## Overview of the calculated density, effective electron mass, band gap and volume per atom of crystals of space group Pm

Listed below are the density, effective electron mass, band gap and volume per atom of 9 crystals of space group Pm, as calculated with PBE in the unnamed plane-wave code.

| crystal | density (g/cm³) | electron mass (mₑ) | band gap (eV) | volume per atom (Å³) |
|---|---|---|---|---|
| HfGe5N8 | 5.75 | 0.247 | 1.529 | 13.49 |
| Ba4ZnCd3Se4O4 | 5.60 | 0.284 | 0.624 | 24.67 |
| Cs9K3In2As6 | 3.96 | 0.174 | 0.400 | 41.78 |
| Zn7CdTeSe3S4 | 4.74 | 0.113 | 0.590 | 23.25 |
| GaIn2BN4 | 6.15 | 0.100 | 0.464 | 12.36 |
| Si2GeSn3N8 | 5.04 | 0.227 | 1.145 | 14.06 |
| ZrSi5N8 | 3.49 | 1.086 | 2.602 | 11.68 |
| SiGeSn4N8 | 5.37 | 0.160 | 0.661 | 15.19 |
| Zn4Cd4TeSe3S4 | 4.92 | 0.091 | 0.420 | 25.39 |

Values of the effective electron mass range from 0.091 mₑ for Zn4Cd4TeSe3S4 to 1.086 mₑ for ZrSi5N8. In most cases, the band gap is larger where the effective electron mass is larger.

One deviation is seen for Ba4ZnCd3Se4O4 compared with Si2GeSn3N8: the effective electron mass is larger for Ba4ZnCd3Se4O4 (0.284 mₑ) than for Si2GeSn3N8 (0.227 mₑ), whereas the band gap of Ba4ZnCd3Se4O4 (0.624 eV) is smaller than that of Si2GeSn3N8 (1.145 eV). Cs9K3In2As6 and Zn7CdTeSe3S4 likewise run counter to the trend, since for Cs9K3In2As6 a larger effective electron mass (0.174 mₑ versus 0.113 mₑ) is accompanied by a smaller band gap (0.400 eV versus 0.590 eV). Averaged over the 3 crystals that contain silicon, the effective electron mass is 0.491 mₑ. For the other crystals, the average is 0.168 mₑ. It is generally found that PBE gives band gaps smaller than those measured. As is common for PBE, the calculated volumes are expected to be slightly too large and the densities slightly too small.